# Calculated values of minimum optical phonon frequency and density of states near the Fermi level across crystals of space group P4/mmm

Using the unnamed code at the r2SCAN+rVV10 level, we calculated the minimum optical phonon frequency and density of states near the Fermi level of 7 crystals of space group P4/mmm. The results are tabulated below.

\begin{tabular}{lrr}
\hline
crystal & min. optical phonon at Γ (cm⁻¹) & DOS within 0.2 eV of the Fermi level (states/eV per atom) \\
\hline
TaCo2Ru & 146.6 & 0.880 \\
TaCo2Rh & 142.1 & 0.631 \\
TaCo2Ir & 131.6 & 0.593 \\
Be2PtRu & 116.2 & 0.575 \\
CaPd5Se & 86.5 & 0.362 \\
BaZn4Si3 & 56.3 & 0.203 \\
Ca2TaBiO6 & -260.3 & 0.103 \\
\hline
\end{tabular}

The minimum optical phonon frequency and the density of states near the Fermi level place the crystals in exactly the same order.

A negative value in the table denotes an imaginary frequency, which indicates that the structure is not stable in this form.